## Computed density of states near the Fermi level and change in volume per atom of germanium-doped crystals that contain nitrogen

The density of states near the Fermi level and change in volume per atom given here for 11 germanium-doped crystals that contain nitrogen came from PBEsol calculations run in the unnamed code.

| crystal | crystal structure | defect | DOS within 0.4 eV of the Fermi level (states/eV per atom) | change in volume (%) |
|---|---|---|---|---|
| AcN | wurtzite | Ge-doped, cell of 48 atoms | 0.26 | 1.70 |
| In8As5N3 | I-4m2 | Ge-doped, cell of 32 atoms | 0.24 | -0.03 |
| Al4PN3 | P3m1 | Ge-doped, cell of 32 atoms | 0.12 | -0.12 |
| NbN | WC type | Ge-doped, cell of 36 atoms | 0.24 | 0.21 |
| Ti2GaN | P6_3/mmc | Ge-doped, cell of 32 atoms | 0.43 | -0.25 |
| Al5GaAs3N3 | P3m1 | Ge-doped, cell of 48 atoms | 0.13 | -0.29 |
| Al6Ga2P3N5 | R3m | Ge-doped, cell of 48 atoms | 0.14 | 0.03 |
| In3AsPN | P3m1 | Ge-doped, cell of 54 atoms | 0.12 | -0.11 |
| MoN | P6_3mc | Ge-doped, cell of 32 atoms | 0.48 | 0.92 |
| Sc3InN | Pm-3m | Ge-doped, cell of 35 atoms | 0.47 | -1.04 |
| AlGaPN | R3m | Ge-doped, cell of 28 atoms | 0.13 | 2.08 |

The change in volume per atom and the density of states near the Fermi level showed no clear relation in this table.